# Calculated densities of states near the Fermi level of crystals that contain copper

Listed below are 11 crystals that contain copper with their densities of states near the Fermi level, as obtained from TPSS calculations in VASP. The crystal structures were relaxed beforehand with r2SCAN. Unlike the other quantities, the mean atomic mass requires no calculation beyond the formula.

```
crystal,mean atomic mass (u),DOS within 0.2 eV of the Fermi level (states/eV per atom)
ZrCu (CsCl type),77.39,1.370
Al4CuRu (P4/mmm),45.42,0.342
Cu5Pt (C2/m),85.47,0.316
Al4CuIr (P4/mmm),60.62,0.414
LaCuO3 (cubic perovskite),50.09,0.227
TlCu2Se2 (I4/mmm),97.88,0.470
RbCu4S3 (P4/mmm),54.48,0.488
Cu3Ag2 (R-3m),81.28,0.285
LuCuO3 (cubic perovskite),57.30,0.201
CdCuGe2P4 (I-4),55.64,0.479
Cu2PdSn (P2_1/m),88.06,0.355
```

In this set, the mean atomic mass shows no clear dependence on the density of states near the Fermi level. The highest density of states near the Fermi level in the table belongs to ZrCu (1.370 states/eV per atom), the lowest density of states near the Fermi level to LuCuO3 (0.201 states/eV per atom). Although TlCu2Se2 and CdCuGe2P4 are close in density of states near the Fermi level, at 0.470 states/eV per atom and 0.479 states/eV per atom, they differ clearly in mean atomic mass, at 97.88 u and 55.64 u.